For 8 fluorine interstitials in crystals that contain nitrogen, the table reports the maximum shift of a host atom and maximum gap near the Fermi level. All entries come from PBEsol calculations that we run in Quantum ESPRESSO.

| crystal | crystal structure | defect | max. shift of a host atom (Å) | max. gap near the Fermi level (eV) |
|---|---|---|---|---|
| Ga2InN3 | P-3m1 | F interstitial, cell of 25 atoms | 0.75 | 1.035 |
| TiNF | I4_1md | F interstitial, cell of 31 atoms | 1.27 | 1.766 |
| ScAl2N3 | Cm | F interstitial, cell of 37 atoms | 0.14 | 3.304 |
| Si2GeN4 | Pm | F interstitial, cell of 29 atoms | 0.40 | 3.666 |
| Li4NF | I4_1/a | F interstitial, cell of 25 atoms | 0.70 | 2.223 |
| Sc2InN3 | P-3m1 | F interstitial, cell of 37 atoms | 0.54 | 1.082 |
| Y3AlN4 | P-43m | F interstitial, cell of 33 atoms | 2.11 | 1.514 |
| AlGaB4N6 | Pm | F interstitial, cell of 25 atoms | 0.15 | 2.504 |

The maximum shift of a host atom ranges from 0.14 Å for the F interstitial in ScAl2N3 to 2.11 Å for the F interstitial in Y3AlN4. A larger maximum shift of a host atom mostly goes with a smaller maximum gap near the Fermi level in this set. The trend does not hold for the F interstitial in TiNF and the F interstitial in Sc2InN3. Although the maximum shift of a host atom of the F interstitial in TiNF is larger (1.27 Å against 0.54 Å), its maximum gap near the Fermi level is larger (1.766 eV against 1.082 eV). The F interstitial in Y3AlN4 and the F interstitial in Ga2InN3 form another exception. The F interstitial in Y3AlN4 has the larger maximum shift of a host atom (2.11 Å versus 0.75 Å), yet its maximum gap near the Fermi level is larger (1.514 eV versus 1.035 eV).